**Crystals of space group R-3m that contain nitrogen, calculated densities of states near the Fermi level**

For 11 crystals of space group R-3m that contain nitrogen, the densities of states near the Fermi level were calculated with LDA in VASP 6.6.1. The values are given below. Relaxation of the structures had been done with PBE in advance. Unlike the other columns, the mean atomic mass is fixed by the formula.

| crystal | DOS within 0.2 eV of the Fermi level (states/eV per atom) | mean atomic mass (u) |
|---|---|---|
| Zr3Hf2N5 | 0.324 | 70.1 |
| ZrWN2 | 0.487 | 75.8 |
| V2CN | 0.569 | 32.0 |
| Hf2CN | 0.232 | 95.7 |
| Hf2Nb3N5 | 0.405 | 70.6 |
| Nb3Ru2N5 | 0.342 | 55.1 |
| ZrTiN2 | 0.406 | 41.8 |
| TiSiN2 | 0.149 | 26.0 |
| Zr2CN | 0.262 | 52.1 |
| Ti2CN | 0.341 | 30.4 |
| Zr2Nb3N5 | 0.425 | 53.1 |

Of all entries, the density of states near the Fermi level is highest for V2CN, at 0.569 states/eV per atom, and lowest for TiSiN2, at 0.149 states/eV per atom. The density of states near the Fermi level does not follow the mean atomic mass in any clear way here.